## Table of maximum gap near the Fermi level and distance to the site's neighbours for point defects in crystals that contain magnesium

Below are the maximum gap near the Fermi level and distance to the site's neighbours of 10 point defects in crystals that contain magnesium. Every value was computed with r2SCAN using the unnamed code.

| crystal | crystal structure | defect | max. gap near the Fermi level (eV) | mean distance to neighbours (Å) |
|---|---|---|---|---|
| Mg6CdO7 | R-3m | 4.76% Cl | 2.66 | 2.39 |
| MgZn2Hg2Te5 | I-4m2 | Au-doped, cell of 50 atoms | 0.64 | 2.74 |
| MgSiO3 | Cmcm | In-doped, cell of 60 atoms | 5.38 | 2.08 |
| Mg2Ge | antifluorite | Ca-doped, cell of 24 atoms | 0.57 | 2.84 |
| MgSnAsP | I2_12_12_1 | In-doped, cell of 32 atoms | 1.33 | 2.60 |
| Mg3ZnO4 | Pm-3m | In-doped, cell of 32 atoms | 2.39 | 2.22 |
| MgZn5O6 | P3m1 | S-doped, cell of 36 atoms | 1.43 | 2.25 |
| MgPSe3 | – | Bi-doped, sheet, cell of 40 atoms | 0.91 | 2.59 |
| MgZn4Te5 | R3m | Sb-doped, cell of 30 atoms | 1.49 | 2.60 |
| Mg2PN3 | Cmc2_1 | 25% As | 3.94 | 1.78 |

Crystals with a larger maximum gap near the Fermi level mostly show a smaller distance to the site's neighbours, with some exceptions. This does not hold for Sb-doped MgZn4Te5 and Bi-doped MgPSe3. The maximum gap near the Fermi level of Sb-doped MgZn4Te5 is larger (1.49 eV against 0.91 eV), but its distance to the site's neighbours of 2.60 Å is larger than the 2.59 Å of Bi-doped MgPSe3. In this set, Mg2PN3 with 25% As has the smallest distance to the site's neighbours, at 1.78 Å, and Ca-doped Mg2Ge the largest distance to the site's neighbours, at 2.84 Å. Averaged over the 4 entries that contain oxygen, the distance to the site's neighbours comes to 2.24 Å, against 2.52 Å for the remaining crystals.